**Calculated density and volume per atom of crystals that contain iron**

The table below lists the density and volume per atom of 8 crystals that contain iron, as calculated with PBE in the unnamed code.

\begin{tabular}{lrrr}
\hline
crystal & structure & density (g/cm³) & volume per atom (Å³) \\
\hline
Fe2Sb & Pn-3m & 3.969 & 32.6 \\
La3Fe & Im-3m & 6.427 & 30.5 \\
Na3Fe & P6\_3/mmc & 1.879 & 27.6 \\
Cd2Fe & cubic Laves & 7.914 & 19.6 \\
FeRu2SnS4 & I-42m & 5.473 & 19.1 \\
FeS2 & Pbca & 3.686 & 18.0 \\
FeCo3Ge4 & C2/m & 7.998 & 13.6 \\
AlFe & Cccm & 5.084 & 13.5 \\
\hline
\end{tabular}

The values of the volume per atom and of the density show no evident relation to each other in this table. The density is obtained as the mean atomic mass divided by the volume per atom. With the mass in u and the volume in Å³, the quotient is multiplied by 1.6605 to give g/cm³.